# Crystals that contain gallium: minimum direct gap, density and volume per atom

The table lists minimum direct gap, density and volume per atom for 6 crystals that contain gallium. All values were calculated with revPBE+D3 in SIESTA 5.4.2.

```
crystal,minimum direct gap (eV),density (g/cm³),volume per atom (Å³)
GaS (P-6m2),1.5,3.84,22.0
Ga7As2P5 (R3m),1.2,4.34,21.7
Ga4SbP3 (P-43m),0.5,4.48,22.9
AlGaO3 (R3c),3.8,5.17,9.3
GaAlN2 (R-3m),2.8,5.79,8.9
GaInN2 (R3m),0.2,6.39,13.8
```

A higher density mostly goes with a smaller volume per atom. Compare Ga4SbP3 and GaS. For Ga4SbP3, the density is 4.48 g/cm³, for GaS it is 3.84 g/cm³. So the density of Ga4SbP3 is higher. But the volume per atom of Ga4SbP3, 22.9 Å³, is larger than that of GaS, 22.0 Å³. Density is mean atomic mass divided by volume per atom. For Ga4SbP3 the volume per atom is larger than for GaS. But the mean atomic mass is 61.7 u against 50.9 u. The heavier atoms make Ga4SbP3 the denser crystal.